Results for crystals of space group C2: density, Poisson's ratio and Debye temperature

This table holds density, Poisson's ratio and Debye temperature of 14 crystals of space group C2, each computed with SevenNet-l3i5+D3(BJ) using SevenNet 0.13.0.

<table>
<tr><th>crystal</th><th>density (g/cm³)</th><th>Poisson's ratio</th><th>elastic Debye temperature (K)</th></tr>
<tr><td>Ti2GeO6</td><td>3.0</td><td>0.17</td><td>263</td></tr>
<tr><td>SnSiO4</td><td>3.4</td><td>0.24</td><td>240</td></tr>
<tr><td>Li2Ga2SeS3</td><td>3.4</td><td>0.32</td><td>289</td></tr>
<tr><td>TiGe2O6</td><td>3.5</td><td>0.21</td><td>282</td></tr>
<tr><td>Si2SnO6</td><td>3.6</td><td>0.23</td><td>348</td></tr>
<tr><td>AuAsP2S7</td><td>3.8</td><td>0.31</td><td>200</td></tr>
<tr><td>Li2Ga2Se3S</td><td>4.0</td><td>0.32</td><td>241</td></tr>
<tr><td>Si2GePbO8</td><td>4.3</td><td>0.15</td><td>275</td></tr>
<tr><td>Ge2SnO6</td><td>4.5</td><td>0.30</td><td>248</td></tr>
<tr><td>ZnCu2SnSeS3</td><td>5.0</td><td>0.37</td><td>250</td></tr>
<tr><td>YAl2Ga2InN6</td><td>5.2</td><td>0.34</td><td>475</td></tr>
<tr><td>In3As2P</td><td>5.3</td><td>0.31</td><td>241</td></tr>
<tr><td>In2Cu2Se3S</td><td>5.5</td><td>0.37</td><td>210</td></tr>
<tr><td>Sc2TaNbGe4O16</td><td>6.2</td><td>0.34</td><td>530</td></tr>
</table>

The Debye temperature ranges from 200 K for AuAsP2S7 to 530 K for Sc2TaNbGe4O16. The Poisson's ratio and the Debye temperature show no clear relation in this table. Of the entries, 5 contain sulfur. Their Debye temperature averages 238 K, that of the others 322 K.